### Lattice parameter b, density and lattice parameter a of crystals of space group Ccce

For 8 crystals of space group Ccce, the lattice parameter b, density and lattice parameter a were calculated at the PBE level using CP2K 2026.2. The results are collected in the following table. Note on the columns: the mean atomic mass is obtained from the formula, not from the calculations.

```
crystal,mean atomic mass (u),b (Å),density (g/cm³),a (Å)
PtPb4,204.78,12.4741,11.6,6.867
AuSn4,134.36,12.1135,8.3,6.717
PtSn4,133.98,11.6799,8.8,6.571
PdSn4,116.25,11.7741,7.6,6.596
Al4Pt,60.60,11.6129,5.6,5.538
PtSb4,136.42,12.4038,8.6,6.472
IrSn4,133.41,11.7595,9.1,6.464
AuSb4,136.80,12.9361,8.1,6.490
```

The lattice parameter b is largest for AuSb4 and smallest for Al4Pt, at 12.9361 Å and 11.6129 Å respectively. In general, the larger the lattice parameter b, the higher the mean atomic mass, although the trend is not strict.

Compare PdSn4 and PtSn4: the lattice parameter b is 11.7741 Å for PdSn4 and 11.6799 Å for PtSn4, so PdSn4 has the larger lattice parameter b. Its mean atomic mass, however, is lower: 116.25 u against 133.98 u. For the 4 entries that contain tin, the lattice parameter b averages 11.8317 Å. For all other entries it averages 12.3567 Å.